## Tabulated band gap, electron affinity and ionisation energy for films that contain tin

Here we turn to 13 films that contain tin. Their band gap, electron affinity and ionisation energy, as listed in the table, come from calculations with PBE0@PBE performed in GPAW. Geometries were taken from an earlier relaxation with PBEsol.

| crystal | crystal structure | film | band gap (eV) | electron affinity (eV) | ionisation energy (eV) |
|---|---|---|---|---|---|
| GeSnO4(100) | P-42_1m | 9.2 Å | 4.05 | 5.72 | 9.77 |
| HfSnS4(010) | Pc | 18.9 Å | 1.89 | 4.96 | 6.85 |
| Si3GeSn2(100) | I-4m2 | 8.3 Å, H-capped | 2.15 | 3.01 | 5.16 |
| Mg2SnO4(010) | Pbam | 9.8 Å | 5.45 | 2.92 | 8.37 |
| Si2Ge3Sn(010) | Imm2 | 6.1 Å, H-capped | 2.33 | 2.61 | 4.93 |
| CdSnO3(11-20) | R-3 | 5.5 Å | 3.42 | 4.85 | 8.27 |
| SnF2(001) | P4_12_12 | 10.2 Å | 4.63 | 1.97 | 6.60 |
| Ge2SnPb3Te6(110) | – | 10 Å, Ge at the surface | 1.34 | 3.69 | 5.03 |
| SnS(010) | Pnma | 8.0 Å | 2.30 | 3.55 | 5.85 |
| ZnSnP2(110) | I-42d | 4.0 Å | 2.54 | 3.65 | 6.19 |
| SnSiO4(110) | C222_1 | 15.3 Å | 5.10 | 4.96 | 10.06 |
| SnO2(001) | rutile | 6.4 Å | 3.22 | 5.52 | 8.74 |
| La2CdSnO6(001) | P2_1/c | 9.0 Å | 4.01 | 2.96 | 6.97 |

Broadly speaking, ionisation energy and band gap move together: the crystals whose ionisation energy is higher mostly show a larger band gap. The tendency is not without exceptions. Thus SnO2(001) has a higher ionisation energy than SnF2(001) (8.74 eV against 6.60 eV), yet its band gap is smaller: 3.22 eV compared with 4.63 eV.

Between Mg2SnO4(010) and CdSnO3(11-20), the ionisation energy hardly differs (8.37 eV compared with 8.27 eV), while the band gap differs markedly (5.45 eV compared with 3.42 eV). Within this set, SnSiO4(110) shows the highest ionisation energy and Si2Ge3Sn(010) the lowest. Splitting the table, one finds a mean ionisation energy of 8.70 eV among the 6 crystals that contain oxygen and of 5.80 eV among the others.